# Density of states near the Fermi level and defect formation energy computed for point defects in crystals that contain silicon

For 8 point defects in crystals that contain silicon, density of states near the Fermi level and defect formation energy were calculated with r2SCAN using GPAW and are tabulated below.

```
crystal	crystal structure	defect	DOS within 0.4 eV of the Fermi level (states/eV per atom)	defect formation energy (eV)
HfSi	Pnma	Si interstitial, cell of 33 atoms	0.31	4.9
CoNiSi4	P4/mmm	Ni vacancy, cell of 23 atoms	0.22	2.8
TaWMoSi6	Cm	W-on-Si antisite (next to 2 Mo, 5 Si and 3 Ta), cell of 27 atoms	0.21	2.9
TaWMo2Si8	Pmmm	O interstitial, cell of 25 atoms	0.19	0.7
Si2GeSnC2	P3m1	C vacancy (next to 4 Si), cell of 23 atoms	0.17	-0.4
Si2Ge3C	P3m1	Si-on-Ge antisite (next to 1 C), cell of 54 atoms	0.09	-0.4
Si2GeC	R3m	Ge-on-Si antisite (next to 1 C), cell of 28 atoms	0.08	0.6
Si5C	P2/m	He interstitial, cell of 25 atoms	0.08	1.3
```

In most cases a crystal with a higher density of states near the Fermi level also has a higher defect formation energy. The C vacancy in Si2GeSnC2 is an exception: its density of states near the Fermi level is higher than that of the He interstitial in Si5C (0.17 states/eV per atom against 0.08 states/eV per atom), yet its defect formation energy is lower (−0.4 eV against 1.3 eV). Averaged over the 4 crystals that contain carbon, the density of states near the Fermi level is 0.11 states/eV per atom. Over the others it is 0.23 states/eV per atom. Only neutral defects are considered, and atoms are exchanged with the pure elements.